### Lattice parameter b and transverse speed of sound of crystals of space group Pmn2_1 that contain sulfur

The table below gives lattice parameter b and transverse speed of sound for 6 crystals of space group Pmn2_1 that contain sulfur. All values were obtained from PBEsol calculations carried out in the unnamed code.

| crystal | b (Å) | transverse speed of sound (km/s) |
|---|---|---|
| Li2ZnSiS4 | 6.78 | 2.75 |
| GaInS2 | 4.46 | 2.27 |
| ZnAg2SiS4 | 6.91 | 2.23 |
| ZnAg2SnS4 | 7.03 | 1.96 |
| In2SeS | 4.46 | 1.84 |
| In2TeS | 4.72 | 1.71 |

The data give no clear sign that the transverse speed of sound depends on the lattice parameter b. The 3 crystals that contain indium have a mean transverse speed of sound of 1.94 km/s, the others one of 2.31 km/s. The transverse speed of sound ranges from 1.71 km/s for In2TeS to 2.75 km/s for Li2ZnSiS4. The calculations say nothing about whether all of these crystals can be made, and several of them exist so far only on paper.